Using VASP 6.6.1 and G0W0@PBE, we calculated the band gaps for 8 crystals of space group Pm, and the table shows the results. The structures themselves were not relaxed in these calculations. That step had been done earlier with PBEsol. One property here is not a result of the calculations at all: the mean atomic mass follows from the formula alone.

| crystal | mean atomic mass (u) | band gap (eV) |
|---|---|---|
| Na2Sb2TeSe3 | 81.8 | 1.19 |
| Al3GaAs2P2 | 45.3 | 2.04 |
| Al4SeS3 | 35.4 | 2.78 |
| ZrZnAl2N4 | 33.3 | 3.54 |
| ZrHfTiGeO8 | 43.2 | 3.56 |
| CsNaH2O2 | 31.7 | 4.99 |
| RbNaH2O2 | 23.7 | 5.27 |
| KNaH2O2 | 16.0 | 5.66 |

There is a clear tendency here for a larger band gap to come with a lower mean atomic mass. Compare ZrHfTiGeO8 with Al4SeS3. ZrHfTiGeO8 has a larger band gap, 3.56 eV against 2.78 eV, and still its mean atomic mass, at 43.2 u, is higher than that of Al4SeS3, at 35.4 u.

No crystal in the table exceeds the band gap of KNaH2O2, at 5.66 eV, and none falls below that of Na2Sb2TeSe3, at 1.19 eV. In KNaH2O2 5.66 eV, RbNaH2O2 5.27 eV, CsNaH2O2 4.99 eV, one element moves down its group while the rest stay the same, and each step lowers the band gap. The 3 crystals that contain hydrogen have a mean band gap of 5.31 eV, compared with 2.62 eV for the rest.